**Computed bulk modulus, effective electron mass and shear modulus of crystals that contain niobium**

The table lists the bulk modulus, effective electron mass and shear modulus of 7 crystals that contain niobium, calculated with PBEsol in the unnamed plane-wave code.

```
crystal        structure  bulk modulus (GPa)  electron mass (mₑ)  shear modulus (GPa)
Li4TaNb2BiO12         R3               118.2               2.374                   78
NbAsO4               P-1                42.8               1.520                   38
TaNb3Ga4O16        I-42m               180.9               0.542                   50
TaNbN2              Imm2               349.6               0.456                  260
Ta3NbGa4O16        I-42m               183.1               0.561                   53
TaNbAg2O6             R3               171.8               0.664                   41
Y2TaNbO8              P1               156.8               1.480                   83
```

- NbAsO4 shows the lowest bulk modulus, 42.8 GPa, and TaNbN2 the highest, 349.6 GPa.
- In most pairs of crystals, the one with the larger effective electron mass has the lower bulk modulus.
- Li4TaNb2BiO12 and NbAsO4 go against this tendency: Li4TaNb2BiO12 has the larger effective electron mass (2.374 mₑ against 1.520 mₑ), yet its bulk modulus is higher (118.2 GPa against 42.8 GPa).